# Crystals of three elements: elastic constant C44 and longitudinal speed of sound

This table holds elastic constant C44 and longitudinal speed of sound for 15 crystals of three elements. The values come from r2SCAN+D3(BJ)-ATM calculations run in the unnamed code.

| crystal | structure | C44 (GPa) | longitudinal speed of sound (km/s) |
|---|---|---|---|
| TaNbN2 | P-6m2 | 224 | 7.4 |
| ScAlO3 | R3c | 111 | 9.2 |
| TiAl2Ag | P4/mmm | 87 | 6.0 |
| Zn2SnO4 | spinel | 83 | 6.2 |
| GaAlAs2 | P-4m2 | 60 | 5.5 |
| ScInN2 | P3m1 | 54 | 6.3 |
| Al3AsP2 | P3m1 | 44 | 7.3 |
| In4SbP3 | P-43m | 40 | 4.5 |
| TiSiO4 | F-43m | 36 | 9.1 |
| In4SbN3 | P-43m | 36 | 4.5 |
| Ga2SbAs | P3m1 | 35 | 4.6 |
| In4SbAs3 | P-43m | 34 | 4.0 |
| Al3Sb2As | P3m1 | 28 | 5.1 |
| In4Bi3Sb | P-43m | 22 | 3.0 |
| La3Te2S | I4/mmm | 18 | 4.1 |

Crystals with a higher elastic constant C44 mostly have a higher longitudinal speed of sound as well. The tendency does not hold for TiAl2Ag and TiSiO4. The elastic constant C44 of TiAl2Ag is higher, at 87 GPa against 36 GPa, but its longitudinal speed of sound is lower: 6.0 km/s against 9.1 km/s. TaNbN2 tops the table in elastic constant C44 with 224 GPa, while La3Te2S comes last with 18 GPa. The elastic constant C44 shows no steady trend along In4SbN3 36 GPa, In4SbP3 40 GPa, In4SbAs3 34 GPa, although only one element is replaced, down its group. A mean elastic constant C44 of 105 GPa holds for the 3 crystals that contain nitrogen, compared with 50 GPa for the others.